### Calculated distance to the site's neighbours and substitution energy of cobalt-doped crystals

The table below lists the calculated distance to the site's neighbours and substitution energy of 14 cobalt-doped crystals, obtained with r2SCAN in VASP.

```
crystal,crystal structure,defect,mean distance to neighbours (Å),substitution energy (eV)
BaAl9Fe2,P6/mmm,"Co-doped, cell of 24 atoms",2.45,-1.003
Al2Cu,CdI2 type,"Co-doped, cell of 27 atoms",2.65,-0.155
CuBC4N4,P-43m,"Co-doped, cell of 40 atoms",1.90,0.607
Fe3O4,Fd-3m,"Co-doped, cell of 28 atoms",1.93,0.636
Cu2ZnSnS4,I-42m,"Co-doped, cell of 32 atoms",2.28,0.645
Cr3Si,Pm-3n,"Co-doped, cell of 32 atoms",2.60,0.703
IrRu5,R32,"Co-doped, cell of 24 atoms",2.65,0.906
ZnO,zinc blende,"Co-doped, cell of 32 atoms",1.97,1.083
NbAlRu2,Heusler,"Co-doped, cell of 32 atoms",2.64,1.266
AlCuTeS,I2_12_12_1,"Co-doped, cell of 32 atoms",2.42,1.567
Ag,hcp,"Co-doped, cell of 36 atoms",2.85,1.719
Si7Ge,P-4m2,"Co-doped, cell of 32 atoms",2.25,1.763
InN,wurtzite,"Co-doped, cell of 36 atoms",1.97,1.862
SnO2,P4_2/mnm,"Co-doped, cell of 24 atoms",1.93,3.600
```

The largest distance to the site's neighbours in the table belongs to Co-doped Ag (2.85 Å), and the smallest to Co-doped CuBC4N4 (1.90 Å). The substitution energy does not follow the distance to the site's neighbours in any clear way across this set. With a distance to the site's neighbours of 1.90 Å for Co-doped CuBC4N4 and 1.93 Å for Co-doped SnO2, the two are almost alike in this respect, but their substitution energy is quite different: 0.607 eV against 3.600 eV. The energies below are for neutral defects, where atoms are exchanged with the pure elements.